## Calculated band gaps for crystals of two elements

For 10 crystals of two elements, the band gaps were calculated with HISS, using the unnamed code, and are listed in the table. All geometries had been relaxed with HSE06+D3 prior to the calculations reported here. The mean atomic mass comes from the formula of each crystal rather than from the calculations.

```
crystal  structure  mean atomic mass (u)  band gap (eV)
WSe2      P6_3/mmc                   114           1.60
HgO           Pnma                   108           3.24
GaSe           R3m                    74           2.28
Se2C        rutile                    57           3.47
Se2C      P4_2/mnm                    57           3.51
SiS2     CdI2 type                    31           2.67
CS2         rutile                    25           4.43
CO2           Pa-3                    15           9.57
CO2         rutile                    15           9.32
CO2       P4_2/mnm                    15           9.32
```

The band gap ranges from 1.60 eV for WSe2 to 9.57 eV for CO2 (Pa-3). Crystals with a higher mean atomic mass tend to have a smaller band gap. For Se2C (rutile) and SiS2, the relation is reversed. The mean atomic mass of Se2C (rutile) is higher (57 u against 31 u), but its band gap is larger (3.47 eV against 2.67 eV). On average, the band gap is 7.86 eV for the 4 crystals that contain oxygen, and 2.99 eV for the rest.